# Effective hole mass, shear modulus, density and Debye temperature calculated for crystals of three elements

The effective hole mass, shear modulus, density and Debye temperature of 10 crystals of three elements, calculated at the PBEsol level with the unnamed code, are listed in the table.

```
crystal,structure,hole mass (mₑ),shear modulus (GPa),density (g/cm³),elastic Debye temperature (K)
Mg5Te4S,I-4m2,0.5,12.16,3.578,197
Cd5Se4S,R3m,0.2,15.83,5.512,189
Nb2Mn2O7,C2/m,1.5,15.92,4.455,266
AsNO,I2_12_12_1,2.1,26.32,3.885,348
Al5Sb4As,R3m,0.2,30.24,4.151,295
Al5InAs6,Pmm2,0.4,37.14,4.096,348
Al3As2P,Imm2,0.3,41.56,3.292,420
CaCr2O4,I4_1/amd,2.5,44.41,4.552,472
LuYO3,C2/m,0.9,50.21,8.041,357
ZrZnN2,P3m1,0.5,85.80,6.353,533
```

- In most cases, the Debye temperature is higher where the shear modulus is higher.
- This tendency is not followed by Cd5Se4S and Mg5Te4S. Although the shear modulus of Cd5Se4S is higher (15.83 GPa against 12.16 GPa), its Debye temperature of 189 K is lower than the 197 K of Mg5Te4S.
- With 85.80 GPa, the shear modulus of ZrZnN2 is the highest in the set. The lowest shear modulus, 12.16 GPa, is calculated for Mg5Te4S.